# Debye temperature, shear modulus and density of crystals that contain gallium

Listed are 19 crystals that contain gallium. For each, Debye temperature, shear modulus and density were calculated with SevenNet-0, using SevenNet 0.13.0. Not all of these crystals are necessarily makeable. The calculations do not address this, and some crystals exist only on paper.

| crystal | structure | elastic Debye temperature (K) | shear modulus (GPa) | density (g/cm³) |
|---|---|---|---|---|
| AlGaO3 | R3m | 641.52 | 83.2 | 4.9 |
| TiGa3N4 | Pm-3m | 631.75 | 110.1 | 6.6 |
| Al2Ga3InN6 | P3m1 | 577.33 | 84.3 | 5.3 |
| Al2GaInO6 | R32 | 570.38 | 74.7 | 5.4 |
| ScGa2InO6 | P-3m1 | 519.88 | 70.4 | 5.6 |
| Y2Al2GaInN6 | P1 | 462.54 | 55.4 | 5.0 |
| LuAlGaInO6 | Cm | 422.81 | 57.0 | 6.7 |
| Al3GaS6 | Cm | 413.99 | 32.9 | 3.0 |
| AlGaPN | Pmm2 | 412.42 | 36.0 | 3.7 |
| Ti4Ga2Fe5Co | Amm2 | 368.27 | 47.4 | 7.0 |
| GaBiO3 | P6_3/mmc | 324.21 | 42.2 | 7.8 |
| LaGa2Ag3O6 | C2/m | 307.86 | 33.3 | 6.6 |
| Ga4As3P | Amm2 | 284.45 | 28.5 | 4.8 |
| Hf2GaC | P6_3/mmc | 280.51 | 50.5 | 10.9 |
| MgZnGaAgS4 | I-4 | 279.04 | 20.4 | 3.7 |
| AlGa2SbAs2 | P3m1 | 244.82 | 22.2 | 4.7 |
| AlGaInAs3 | P3m1 | 244.43 | 22.1 | 4.7 |
| GaInAs2 | I-42d | 222.47 | 20.8 | 5.2 |
| Ga2Se2S | Cm | 207.91 | 14.9 | 4.4 |

The data show a general tendency for Debye temperature to increase as shear modulus increases. Hf2GaC departs from the tendency relative to Al3GaS6: shear modulus 50.5 GPa against 32.9 GPa, Debye temperature 280.51 K against 413.99 K. Its Debye temperature is thus lower although its shear modulus is higher. Crystals that contain arsenic (4 entries) have a mean shear modulus of 23.4 GPa, the others one of 54.2 GPa. Among the crystals listed, shear modulus is highest for TiGa3N4 and lowest for Ga2Se2S, with 110.1 GPa and 14.9 GPa respectively.